None of the values below were measured. The ionisation energy, band gap and electron affinity of these 7 films that contain copper were calculated with rSCAN in GPAW. Before these calculations, the crystal structures had been relaxed with PBEsol.

```
crystal	crystal structure	film	ionisation energy (eV)	band gap (eV)	electron affinity (eV)
GaInCu2O4(10-10)	P-3m1	10.9 Å	5.2	0.631	4.5
CuAsS(100)	Pnma	11.3 Å	4.5	0.284	4.2
InCuTeS(11-20)	R3m	4.2 Å	5.3	1.351	3.9
CuCl(11-20)	wurtzite	9.3 Å	5.4	1.651	3.8
GaCuSe2(110)	I-42d	4.0 Å	5.8	2.108	3.7
CuH(11-20)	wurtzite	5.7 Å	4.4	1.055	3.4
BaCu2S2(100)	I4/mmm	7.7 Å	3.9	0.686	3.2
```

Where the ionisation energy is higher, the band gap is mostly larger too. The tendency has exceptions, among them GaInCu2O4(10-10) and CuH(11-20). Although the ionisation energy of GaInCu2O4(10-10) is higher, at 5.2 eV against 4.4 eV, its band gap is smaller: 0.631 eV against 1.055 eV. GaCuSe2(110) tops the list for band gap with 2.108 eV, while CuAsS(100) comes last with 0.284 eV.